This table holds the calculated mean nearest-neighbour distance and density of states near the Fermi level of 9 films with (110) faces. The calculations were done in CP2K at the PBE level.

| crystal | crystal structure | film | mean nearest-neighbour distance (Å) | DOS within 0.2 eV of the Fermi level (states/eV per atom) |
|---|---|---|---|---|
| NiRuSi2(110) | – | 8 Å, Ru at the surface | 2.4389 | 0.565 |
| LaC2(110) | I4/mmm | 11.2 Å | 1.7436 | 0.333 |
| ScAg(110) | CsCl type | 9.6 Å | 2.8874 | 1.097 |
| ZnNi(110) | – | 8 Å, Zn at the surface | 2.4927 | 0.494 |
| W(110) | bcc | 9.0 Å | 2.6902 | 0.752 |
| InN(110) | rock salt | 11.5 Å | 2.3066 | 0.195 |
| Ta2NbC3(110) | – | 9 Å, Nb at the surface | 2.1583 | 0.358 |
| Ti2CN(110) | P4/mmm | 4.2 Å | 2.0742 | 0.391 |
| SrAg2(110) | – | 8 Å, Ag at the surface | 2.9638 | 0.484 |

The mean nearest-neighbour distance is largest for SrAg2(110) (2.9638 Å) and smallest for LaC2(110) (1.7436 Å). In most cases, the crystal with the larger mean nearest-neighbour distance also has the higher density of states near the Fermi level. An exception: InN(110) has a mean nearest-neighbour distance of 2.3066 Å and Ti2CN(110) one of 2.0742 Å, so the mean nearest-neighbour distance of InN(110) is larger. Even so, the density of states near the Fermi level of InN(110) (0.195 states/eV per atom) is lower than that of Ti2CN(110) (0.391 states/eV per atom).